### Table of band gaps: crystals that contain scandium

We calculated the band gaps of 6 crystals that contain scandium with r2SCAN, using GPAW. The results are collected in the table. Before these calculations, all structures were relaxed with rev-vdW-DF2. The mean atomic mass in the table is not a result of the calculations. It follows directly from the formula.

| crystal | structure | mean atomic mass (u) | band gap (eV) |
|---|---|---|---|
| ScInBiI | P-6m2 | 123.9 | 0.00 |
| ScGe2SbTe5 | P3m1 | 105.6 | 0.35 |
| ScInGe2Te5 | P3m1 | 104.8 | 0.00 |
| ScGaGe2Te5 | P3m1 | 99.8 | 0.00 |
| ScGe2SbSe5 | P3m1 | 78.5 | 0.69 |
| Sc2GeSb2S7 | P-3m1 | 52.5 | 0.84 |

In most cases, the crystals with a higher mean atomic mass are those with a smaller band gap. Compare ScGe2SbTe5 with ScGaGe2Te5. The mean atomic mass of ScGe2SbTe5 is higher (105.6 u against 99.8 u), while its band gap is larger (0.35 eV against 0.00 eV), contrary to the tendency.